### Tabulated formation energies for crystals of space group R3m

The formation energies of 13 crystals of space group R3m were calculated with PBEsol by means of VASP 6.6.1. The values are reported in the table below. The column of mean atomic masses is derived from the formulae and does not depend on the calculations.

\begin{tabular}{lrr}
\hline
crystal & mean atomic mass (u) & formation energy (eV/atom) \\
\hline
AlGaIn3Sb5 & 105 & -0.073 \\
Cd4HgSe4S & 100 & -0.491 \\
InBSb2 & 92 & 0.445 \\
Zn2CuAuGe2 & 89 & -0.032 \\
In8As5P3 & 87 & -0.189 \\
In7As2P5 & 79 & -0.195 \\
CoRuSi2Sb2 & 77 & -0.128 \\
AlInTeC & 70 & 0.343 \\
FeNi2Pd & 70 & 0.060 \\
GeSn2C2 & 67 & 0.567 \\
Ag4PbP10 & 63 & -0.038 \\
ZrNb3WC5 & 61 & -0.550 \\
Si5Ge3Sn2 & 60 & 0.109 \\
\hline
\end{tabular}

At one end of the range lies GeSn2C2, with a formation energy of 0.567 eV/atom, and at the other end lies ZrNb3WC5, with a formation energy of -0.550 eV/atom. Within this set of crystals, the formation energy shows no evident dependence on the mean atomic mass. The 3 crystals that contain germanium have a mean formation energy of 0.215 eV/atom, while the mean for the remaining crystals is -0.082 eV/atom.